Crystals of space group Immm: calculated volume per atom, minimum direct gap and density

The following table summarises the volume per atom, minimum direct gap and density obtained so far for 10 crystals of space group Immm. Every value comes from a calculation with r2SCAN, run in the unnamed plane-wave code.

| crystal | volume per atom (Å³) | minimum direct gap (eV) | density (g/cm³) |
|---|---|---|---|
| Li2PdS2 | 18.31 | 1.5 | 3.345 |
| CsFeS2 | 29.63 | 1.6 | 3.543 |
| Ba2SrS3 | 31.31 | 2.8 | 4.053 |
| Sc4AlN5 | 10.81 | 1.2 | 4.253 |
| Li2PdSe2 | 21.27 | 1.2 | 4.343 |
| Li2PdO2 | 10.30 | 2.2 | 4.909 |
| Ti3SnO8 | 10.84 | 2.2 | 4.984 |
| Zr2HfO6 | 10.92 | 4.1 | 7.722 |
| La2TaN3O | 14.85 | 0.7 | 8.254 |
| Th2CeO6 | 14.24 | 2.2 | 9.069 |

Of all the entries, Zr2HfO6 shows the largest minimum direct gap, namely 4.1 eV, and La2TaN3O the smallest, namely 0.7 eV. As far as this table shows, the density and the minimum direct gap vary independently of each other. Along Li2PdO2 2.2 eV, Li2PdS2 1.5 eV, Li2PdSe2 1.2 eV, where only one element is replaced by the next one down its group, each step brings a drop in the minimum direct gap.